We calculated the volume per atom and formation energy for 12 crystals of space group P2/m with PBEsol in VASP, and the results are listed below. You do not need a calculation for the mean atomic mass: it comes straight from the formula.

```
crystal       volume per atom (Å³)  formation energy (eV/atom)  mean atomic mass (u)
Ti3NbO8                       10.7                      −3.033                 30.37
V3MoO8                        10.0                      −2.354                 31.40
ZrHfTiN3                      10.8                      −1.937                 59.93
ScInSeS2                      22.5                      −0.995                 60.57
ScAl5In2N8                     9.7                      −0.985                 32.60
Al8CoNi4Cu                    13.0                      −0.555                 40.94
Mo2AsPO                       16.9                      −0.553                 62.76
Co2PtRuSi8                    13.9                      −0.502                 53.22
CoNi2AuSn4                    17.9                      −0.241                106.02
Cd2Au3Pd2Si3                  17.1                      −0.186                111.28
Al3CuAg                       16.1                      −0.062                 50.47
Co2RhRu                       12.4                       0.348                 80.46
```

The largest volume per atom belongs to ScInSeS2 (22.5 Å³), and the smallest to ScAl5In2N8 (9.7 Å³). There is a tendency here: a larger volume per atom usually goes along with a higher mean atomic mass. Here is one case that does not fit: the volume per atom is 16.1 Å³ for Al3CuAg and 12.4 Å³ for Co2RhRu, while the mean atomic mass is 50.47 u for Al3CuAg and 80.46 u for Co2RhRu, so Al3CuAg has the lower mean atomic mass of the two. Mo2AsPO and Cd2Au3Pd2Si3 are close in volume per atom, 16.9 Å³ against 17.1 Å³, yet they differ clearly in mean atomic mass, 62.76 u against 111.28 u.